The table below lists the effective hole mass, band gap and effective electron mass of 16 crystals that contain germanium, calculated at the LDA level with FLEUR. The crystal structures were relaxed beforehand with rev-vdW-DF2. LDA generally underestimates band gaps relative to measurement.

\begin{tabular}{lrrrr}
\hline
crystal & structure & hole mass (mₑ) & band gap (eV) & electron mass (mₑ) \\
\hline
GeBi3SbS7 & P3m1 & 0.41 & 0.4 & 0.21 \\
GeBi2Sb2S7 & P-3m1 & 0.39 & 0.4 & 0.21 \\
Ge2SeS & Pmn2\_1 & 0.31 & 0.7 & 0.28 \\
Ge2Sb2S5 & P-3m1 & 0.37 & 0.3 & 0.20 \\
ZrGeCl6 & P-31m & 0.86 & 2.3 & 2.19 \\
MgGe2SnO4 & I4mm & 0.86 & 0.9 & 0.63 \\
GePbO2 & P4mm & 1.29 & 1.0 & 0.29 \\
GeBi2Sb2I2 & R-3m & 0.07 & 0.3 & 0.11 \\
Ge3SnSe2S2 & Pm & 0.40 & 0.7 & 0.23 \\
Sc2Ge2S5 & P-3m1 & 0.60 & 0.9 & 0.35 \\
Sc2Ge2Se5 & P-3m1 & 0.77 & 0.7 & 0.22 \\
GeBiSbTe4 & R3m & 0.07 & 0.3 & 0.11 \\
Ge3SnTeSeS2 & Pm & 0.59 & 0.3 & 0.35 \\
Ge3SnSe4 & Pm & 0.36 & 0.5 & 0.21 \\
ZnGeO2 & P4/nmm & 0.91 & 1.2 & 0.49 \\
GeSnSeS & Pmc2\_1 & 0.37 & 0.4 & 0.30 \\
\hline
\end{tabular}

For the 3 entries that contain oxygen, the mean effective hole mass is 1.02 mₑ. The remaining entries have a mean of 0.43 mₑ. On the whole, crystals with a larger effective hole mass also have a larger band gap. This does not hold for every pair. Ge3SnTeSeS2 has the larger effective hole mass (0.59 mₑ against 0.31 mₑ for Ge2SeS), yet its band gap is smaller: 0.3 eV against 0.7 eV.